This table gives calculated density of states near the Fermi level and work function for 10 films with (010) faces. The method is AM05, and the calculations were done in SIESTA 5.4.2. The structures were relaxed with a different method, PBEsol, before these calculations.

```json
[
  {"crystal": "Ni2PtSi3(010)", "crystal structure": "–", "film": "10 Å, Pt at the surface", "DOS within 0.2 eV of the Fermi level (states/eV per atom)": 0.3, "work function (eV)": 4.9},
  {"crystal": "Ni2PdSi3(010)", "crystal structure": "–", "film": "10 Å, Pd at the surface", "DOS within 0.2 eV of the Fermi level (states/eV per atom)": 0.3, "work function (eV)": 4.8},
  {"crystal": "Zr2VCN2(010)", "crystal structure": "Imm2", "film": "6.7 Å", "DOS within 0.2 eV of the Fermi level (states/eV per atom)": 0.3, "work function (eV)": 2.8},
  {"crystal": "NiSi(010)", "crystal structure": "–", "film": "10 Å, Ni at the surface", "DOS within 0.2 eV of the Fermi level (states/eV per atom)": 0.4, "work function (eV)": 4.7},
  {"crystal": "CoCuSi2(010)", "crystal structure": "Pmc2_1", "film": "16.9 Å", "DOS within 0.2 eV of the Fermi level (states/eV per atom)": 0.4, "work function (eV)": 3.9},
  {"crystal": "Ag2W3(010)", "crystal structure": "Fmmm", "film": "4.4 Å", "DOS within 0.2 eV of the Fermi level (states/eV per atom)": 0.6, "work function (eV)": 4.3},
  {"crystal": "HfTiGe2(010)", "crystal structure": "Amm2", "film": "7.6 Å", "DOS within 0.2 eV of the Fermi level (states/eV per atom)": 0.7, "work function (eV)": 3.6},
  {"crystal": "HfTiSi4(010)", "crystal structure": "Amm2", "film": "3.6 Å", "DOS within 0.2 eV of the Fermi level (states/eV per atom)": 1.0, "work function (eV)": 4.1},
  {"crystal": "FeCo(010)", "crystal structure": "P2_1/m", "film": "5.9 Å", "DOS within 0.2 eV of the Fermi level (states/eV per atom)": 1.0, "work function (eV)": 4.7},
  {"crystal": "Fe5Ni(010)", "crystal structure": "Cmmm", "film": "7.8 Å", "DOS within 0.2 eV of the Fermi level (states/eV per atom)": 1.1, "work function (eV)": 4.6}
]
```

Between the density of states near the Fermi level and the work function, this table shows no clear connection.